**Calculated Debye temperature and mean nearest-neighbour distance of crystals of three elements**

For 14 crystals of three elements, the Debye temperature and mean nearest-neighbour distance listed here come from calculations with HSE06, carried out in the unnamed plane-wave code.

```
crystal    structure  elastic Debye temperature (K)  mean nearest-neighbour distance (Å)
AsNO      I2_12_12_1                         383.91                               1.7287
Ti3AlC         Pm-3m                         716.92                               2.2446
Nb2CoSi2        Immm                         616.98                               2.3902
Cd3PbSe4       Pm-3m                         228.86                               2.9083
VPdPt           Pmmm                         368.14                               2.6714
NbAl5Rh4      P4/mmm                         521.03                               2.5892
CrMoP2         P-6m2                         706.53                               2.3536
La2CuAg       P4/mmm                         195.10                               3.2307
CuPd2Sn       P4/mmm                         288.62                               2.7186
Ta2VC3         P-3m1                         669.40                               2.1583
Mg3Te2Se        Immm                         317.49                               2.8277
NbVN2           P3m1                         461.10                               1.8759
NbCu6Mo       P4/mmm                         347.05                               2.5543
LiCo2Si      Heusler                         728.17                               2.3305
```

As a rule, crystals with a larger mean nearest-neighbour distance here have a lower Debye temperature, though the pattern is not without exceptions. Not every crystal follows suit. Although CrMoP2 exceeds AsNO in mean nearest-neighbour distance, with 2.3536 Å against 1.7287 Å, its Debye temperature of 706.53 K is higher than that of AsNO, which is 383.91 K. Another counterexample comes from LiCo2Si and NbVN2. Although LiCo2Si has a larger mean nearest-neighbour distance (2.3305 Å versus 1.8759 Å), its Debye temperature is higher than that of NbVN2, at 728.17 K against 461.10 K. At one end of the range stands La2CuAg, whose mean nearest-neighbour distance of 3.2307 Å is the largest here. At the other end is AsNO, with 1.7287 Å.